## Calculated Young's modulus, formation energy, Debye temperature and band gap for crystals that contain oxygen

The following 9 crystals that contain oxygen were calculated with LDA. The program was Quantum ESPRESSO 7.5. The table shows their Young's modulus, formation energy, Debye temperature and band gap.

\begin{tabular}{lrrrrr}
\hline
crystal & structure & Young's modulus (GPa) & formation energy (eV/atom) & elastic Debye temperature (K) & band gap (eV) \\
\hline
ZrNbO4 & P-4m2 & 230.32 & -3.287 & 554 & 0.00 \\
Ca4Se3O & Pm-3m & 104.58 & -2.151 & 389 & 1.78 \\
GaInO3 & R3c & 216.02 & -2.033 & 510 & 1.97 \\
Ca4SeO3 & Pm-3m & 153.40 & -2.650 & 539 & 2.49 \\
CaO & rock salt & 213.02 & -3.370 & 691 & 3.45 \\
Ba2ScGaO4F2 & I4/mmm & 206.64 & -3.327 & 509 & 3.50 \\
Ba2TaAlO6 & Fm-3m & 282.47 & -3.419 & 544 & 3.63 \\
SiSe2O6 & P2\_1/c & 88.91 & -1.722 & 420 & 4.22 \\
ScAlO3 & R3c & 274.80 & -3.649 & 794 & 4.76 \\
\hline
\end{tabular}

The Debye temperature spans a range from 389 K for Ca4Se3O to 794 K for ScAlO3. An inverse trend is visible. Crystals with a higher Debye temperature mostly show a lower formation energy. Not every pair follows this. Ca4SeO3 has a Debye temperature of 539 K, and Ba2ScGaO4F2 one of 509 K. The formation energy of Ca4SeO3 is higher, however, at −2.650 eV/atom compared with −3.327 eV/atom. Compare GaInO3 and Ba2ScGaO4F2. Their Debye temperature is nearly the same, 510 K and 509 K. Their formation energy, however, differs clearly: −2.033 eV/atom and −3.327 eV/atom.